# Computed electron affinity and ionisation energy for a set of films with (111) faces

This table gives calculated electron affinity and ionisation energy for 6 films with (111) faces. The method is PBE+rVV10L, and the program is VASP. The geometries are those obtained by relaxing each crystal with PBEsol.

| crystal | crystal structure | film | electron affinity (eV) | ionisation energy (eV) |
|---|---|---|---|---|
| Li8Ag2O5(111) | – | 13 Å, Ag at the surface | 4.570 | 4.7 |
| Cu2O(111) | Pn-3m | 9.8 Å | 4.324 | 4.9 |
| Ge(111) | diamond | 16.4 Å, H-capped | 4.113 | 4.4 |
| Li8Cu2O5(111) | – | 13 Å, Cu at the surface | 3.834 | 3.9 |
| Na2Li8O5(111) | – | 13 Å, Na at the surface | 1.709 | 1.8 |
| Li2O(111) | – | 13 Å, Li at the surface | 1.103 | 4.0 |

Crystals with a higher ionisation energy mostly have a larger electron affinity as well. Compare Cu2O(111) with Li8Ag2O5(111): a higher ionisation energy for Cu2O(111) (4.9 eV against 4.7 eV) comes with a smaller electron affinity (4.324 eV against 4.570 eV). The electron affinity ranges from 1.103 eV for Li2O(111) to 4.570 eV for Li8Ag2O5(111).